Here we look at 7 films with (11-20) faces. The table shows their electron affinity and band gap. We calculated these values with SCAN+rVV10, using VASP 6.6.1. Before these calculations, the structures were relaxed. The method used for that step was HSE06.

| crystal | crystal structure | film | electron affinity (eV) | band gap (eV) |
|---|---|---|---|---|
| Al2Ga3SbP4(11-20) | R3m | 5.9 Å | 4.956 | 0.4 |
| Sr2ScBiO6(11-20) | R-3 | 11.6 Å | 4.451 | 1.8 |
| CaSnO3(11-20) | R-3 | 11.0 Å | 3.711 | 2.8 |
| Zn2BeTeSe2(11-20) | P3m1 | 9.9 Å | 3.533 | 2.3 |
| AlBN2(11-20) | R3m | 7.1 Å | 2.533 | 2.5 |
| ZrZnN2(11-20) | P3m1 | 9.8 Å | 2.024 | 2.5 |
| MgCN2(11-20) | P6_3/mmc | 4.9 Å | 1.978 | 3.2 |

The band gap and the electron affinity tend to move in opposite directions. Where the band gap is larger, the electron affinity is usually smaller. A few crystals may not follow this. Take CaSnO3(11-20) and AlBN2(11-20) as a counterexample. Their band gap values are 2.8 eV and 2.5 eV. Their electron affinity values are 3.711 eV and 2.533 eV. So CaSnO3(11-20) has the larger band gap, but its electron affinity is larger.

Which crystal has the largest band gap? The answer is MgCN2(11-20), with 3.2 eV. The smallest band gap is found for Al2Ga3SbP4(11-20), with 0.4 eV. Now split the table into two groups. 3 crystals contain nitrogen. Their mean band gap is 2.7 eV. The remaining crystals have a mean band gap of 1.8 eV.